Calculations with r2SCAN in GPAW give the substitution energy and gap between filled and empty levels listed below for 6 antimony-doped crystals that contain arsenic.

```
crystal,crystal structure,defect,substitution energy (eV),gap between filled and empty levels (eV)
Al5As2P3,R3m,"Sb-doped, cell of 30 atoms",1.138,1.34
Al4GaInAs6,C222,"Sb-doped, cell of 24 atoms",0.889,1.52
OsAs2,Pnnm,"Sb-doped, cell of 24 atoms",0.661,0.75
GaAs,wurtzite,"Sb-doped, cell of 48 atoms",0.631,0.93
CoAsS,P2_13,"Sb-doped, cell of 24 atoms",0.619,1.06
In3AsP2,Pmm2,"Sb-doped, cell of 24 atoms",0.564,0.46
```

In most cases, the crystals with a higher substitution energy are also those with a larger gap between filled and empty levels. The tendency does not hold for every pair. For Sb-doped OsAs2, the substitution energy is higher than for Sb-doped CoAsS (0.661 eV and 0.619 eV), but the gap between filled and empty levels is smaller (0.75 eV and 1.06 eV).

All defects considered are neutral. Their energies are given for atoms exchanged with the pure elements.